Maximum zone-centre phonon frequency without LO shift, electronic permittivity and density of crystals of space group C2/c

Calculations with r2SCAN in the unnamed plane-wave code give the maximum zone-centre phonon frequency without LO shift, electronic permittivity and density for the 8 crystals of space group C2/c in the table below.

| crystal | max. phonon at Γ, no LO shift (cm⁻¹) | electronic relative permittivity | density (g/cm³) |
|---|---|---|---|
| CaMgSi2O6 | 1069 | 2.85 | 3.27 |
| CaCdSi2O6 | 1066 | 3.04 | 4.15 |
| CaZnSi2O6 | 1051 | 3.06 | 3.85 |
| Ta2O5 | 959 | 5.13 | 8.75 |
| VAg3O4 | 818 | 5.71 | 6.30 |
| YNbO4 | 811 | 4.47 | 5.53 |
| ThTi2O6 | 733 | 5.24 | 6.43 |
| BiO2 | 656 | 6.28 | 9.34 |

Of all the crystals in the table, BiO2 has the highest density, 9.34 g/cm³, and CaMgSi2O6 the lowest, 3.27 g/cm³. As a rule of thumb, a higher electronic permittivity goes with a higher density in this table, with some exceptions. VAg3O4 and Ta2O5 go against the tendency. Although the electronic permittivity of VAg3O4 is higher (5.71 versus 5.13), its density is lower than that of Ta2O5 (6.30 g/cm³ versus 8.75 g/cm³). If we take the 3 crystals that contain calcium, their density averages 3.76 g/cm³. For the rest of the table the average is 7.27 g/cm³.